## Calculated values of change in volume per atom and distance to the site's neighbours for point defects in crystals that contain boron

We calculate the change in volume per atom and distance to the site's neighbours of 16 point defects in crystals that contain boron with r2SCAN+rVV10 in the unnamed code, and the table below gives the results.

```
crystal    crystal structure                      defect  change in volume (%)  mean distance to neighbours (Å)
AlB2PN2                   Cm                     8.33% O                  -2.8                             1.42
BP                       R3m   C-doped, cell of 50 atoms                  -2.2                             1.55
Al2GaB2N5                R3m                    12.5% Si                   2.0                             1.77
AgBC4N4                P-43m  Al-doped, cell of 40 atoms                   5.4                             1.95
B                       R-3m  Mn-doped, cell of 48 atoms                   0.4                             2.08
LaYRh6B2              P4/mmm                    16.7% Ir                   0.3                             2.11
BN                     P-6m2                    5.56% Au                   8.5                             2.11
Fe5SiB2               I4/mcm   C-doped, cell of 32 atoms                  -0.1                             2.12
Ni2B                  I4/mcm   N-doped, cell of 24 atoms                   0.6                             2.15
AlBP2                   C2/m   S-doped, cell of 48 atoms                   0.3                             2.28
Ga3B4P7                I-4m2                    16.7% Ge                  -0.3                             2.30
Mo5SiB2               I4/mcm                      10% Cr                  -2.2                             2.34
WB2                 P6_3/mmc  Ta-doped, cell of 48 atoms                   0.3                             2.35
AlBAs2                 P-4m2                      25% Si                   5.4                             2.37
CuBSe2                 I-42d  Cd-doped, cell of 40 atoms                   2.0                             2.57
YB4                   P4/mbm  Zr-doped, cell of 40 atoms                  -1.1                             2.79
```

AlB2PN2 with 8.33% O gives the smallest distance to the site's neighbours we find in this table, 1.42 Å, while Zr-doped YB4 gives the largest distance to the site's neighbours, 2.79 Å. In this table, distance to the site's neighbours and change in volume per atom show no clear relation.